### Values of bulk moduli obtained for crystals of three elements

Calculations with LDA in VASP 6.6.1 gave the bulk moduli of 8 crystals of three elements, which are collected in the table below. The mean atomic mass was determined from the chemical formula and not from the calculations.

| crystal | bulk modulus (GPa) | mean atomic mass (u) |
|---|---|---|
| TiSnO3 (cubic perovskite) | 205.0 | 42.9 |
| CoNiSi (half-Heusler) | 194.7 | 48.6 |
| La3LuN4 (Pm-3m) | 150.6 | 81.0 |
| RbAgF3 (cubic perovskite) | 83.5 | 50.1 |
| Ga3SbAs2 (P3m1) | 66.1 | 80.1 |
| Hg3SeS2 (P3m1) | 63.2 | 124.1 |
| GaAgTe2 (I-42d) | 54.7 | 108.2 |
| GeSnTe2 (P4/mmm) | 54.6 | 111.6 |

Crystals with a higher bulk modulus tended to have a lower mean atomic mass. One exception was La3LuN4, whose bulk modulus of 150.6 GPa was higher than the 83.5 GPa of RbAgF3, while its mean atomic mass, 81.0 u, was higher than that of RbAgF3, 50.1 u. Of the crystals in the table, TiSnO3 had the highest bulk modulus, at 205.0 GPa, and GeSnTe2 the lowest, at 54.6 GPa.